Calculated values of transverse speed of sound, longitudinal speed of sound, density and minimum optical phonon frequency for crystals of space group Pmm2

Calculations with PET-OMat-S, carried out in UPET, gave the transverse speed of sound, longitudinal speed of sound, density and minimum optical phonon frequency of 12 crystals of space group Pmm2 shown in the table.

```
crystal	transverse speed of sound (km/s)	longitudinal speed of sound (km/s)	density (g/cm³)	min. optical phonon at Γ (cm⁻¹)
ZrWMo2Si4	2.897	5.8	7.569	56.17
CaMgAsBr	1.552	3.4	2.728	60.39
NiPtW2	2.358	4.7	17.669	73.22
CaTi2PbO6	2.617	4.7	5.359	75.92
NbPtIrMo5	2.447	5.2	12.547	81.77
Al8Co3Cu3Rh2	3.419	6.2	6.439	90.93
TaCo2Ni	2.537	4.9	11.880	105.36
MnCo2Pt	2.343	4.3	11.957	111.46
Co2NiPd	2.794	5.3	9.711	115.14
TiCo3Ni3W	3.288	5.9	10.410	132.03
ZrNb3N4	4.418	8.0	7.900	166.08
MnCoB4	5.385	9.4	5.628	229.80
```

The highest longitudinal speed of sound in the set belonged to MnCoB4, at 9.4 km/s, while CaMgAsBr had the lowest longitudinal speed of sound, at 3.4 km/s. In most cases, a higher longitudinal speed of sound was accompanied by a higher transverse speed of sound. The trend was broken by NbPtIrMo5 and CaTi2PbO6: although the longitudinal speed of sound was higher for NbPtIrMo5 (5.2 km/s) than for CaTi2PbO6 (4.7 km/s), the transverse speed of sound of NbPtIrMo5 was lower, at 2.447 km/s against 2.617 km/s.